Outward shift of the neighbours, density of states near the Fermi level, maximum shift of a host atom and defect formation energy in a set of germanium vacancies in crystals that contain germanium

The table below gives the outward shift of the neighbours, density of states near the Fermi level, maximum shift of a host atom and defect formation energy of 11 germanium vacancies in crystals that contain germanium. I calculated all values with PBEsol in VASP.

```
crystal    crystal structure                                                      defect  mean outward shift of neighbours (Å)  DOS within 0.4 eV of the Fermi level (states/eV per atom)  max. shift of a host atom (Å)  defect formation energy (eV)
NiPdGe                P4/nmm                                Ge vacancy, cell of 23 atoms                                  −0.1                                                        0.4                           0.06                           2.7
Hf3Ge2                P4/mbm                                Ge vacancy, cell of 29 atoms                                   0.0                                                        0.7                           0.07                           3.5
ZnNi2Ge              Heusler                                Ge vacancy, cell of 31 atoms                                   0.1                                                        0.5                           0.10                           1.7
Pd4SiGe                  P-6                  Ge vacancy (9-fold site), cell of 35 atoms                                  −0.1                                                        0.3                           0.16                           2.4
WSiGe                 P4/nmm                                Ge vacancy, cell of 23 atoms                                  −0.1                                                        0.4                           0.18                           1.7
HfTiSi3Ge                 Cm  Ge vacancy (next to 4 Hf, 2 Si and 2 Ti), cell of 23 atoms                                  −0.1                                                        0.3                           0.36                           1.1
Ge2Sn5C3                P3m1                  Ge vacancy (site 1 of 2), cell of 29 atoms                                  −0.4                                                        0.2                           0.41                          −1.2
Si4GeC                  P3m1                                Ge vacancy, cell of 23 atoms                                   0.2                                                        0.2                           0.41                           3.2
Si4GeC3                 Amm2                                Ge vacancy, cell of 31 atoms                                  −0.3                                                        0.1                           0.46                          −0.7
Si2GeC                    Pm                  Ge vacancy (site 1 of 2), cell of 31 atoms                                   0.2                                                        0.2                           0.54                           1.4
GeSn                   P-3m1        Ge vacancy (next to 1 Ge and 3 Sn), cell of 31 atoms                                  −0.4                                                        0.2                           0.79                           1.5
```

At 0.79 Å, the maximum shift of a host atom of the Ge vacancy in GeSn is the largest in the set. The smallest maximum shift of a host atom belongs to the Ge vacancy in NiPdGe, with 0.06 Å. The table shows a general trend of lower densities of states near the Fermi level in crystals with larger maximum shifts of a host atom. The tendency does not hold for the Ge vacancy in GeSn and the Ge vacancy in Si4GeC3. The maximum shift of a host atom is 0.79 Å for the Ge vacancy in GeSn and 0.46 Å for the Ge vacancy in Si4GeC3, so it is larger for the Ge vacancy in GeSn, whereas the density of states near the Fermi level of the Ge vacancy in GeSn (0.2 states/eV per atom) is higher than that of the Ge vacancy in Si4GeC3 (0.1 states/eV per atom). Of the crystals in the table, 4 contain carbon. Their mean maximum shift of a host atom is 0.46 Å, compared with 0.25 Å for the remaining ones.

The defects are neutral, and their energies refer to atoms exchanged with the pure elements.